# On the density of states near the Fermi level, lattice parameter a and density of crystals of space group Pm-3n

The table that follows gives calculated values of density of states near the Fermi level, lattice parameter a and density for 8 crystals of space group Pm-3n. All calculations were run in the unnamed plane-wave code with HSE06.

```
crystal,DOS within 0.2 eV of the Fermi level (states/eV per atom),a (Å),density (g/cm³)
Re3Si,0.7,4.82,17.381
Mo3Sn,0.5,5.07,10.384
V,0.5,4.74,6.374
Zr3Sn,1.2,5.63,7.321
Cr3Rh,0.8,4.57,9.027
PtMo3,0.7,4.96,13.169
AlMo3,0.4,4.92,8.786
Ta,0.4,5.29,16.204
```

Across these crystals, density of states near the Fermi level and density appear to vary independently of one another. Of the crystals listed, Re3Si has the highest density, at 17.381 g/cm³, and V the lowest, at 6.374 g/cm³.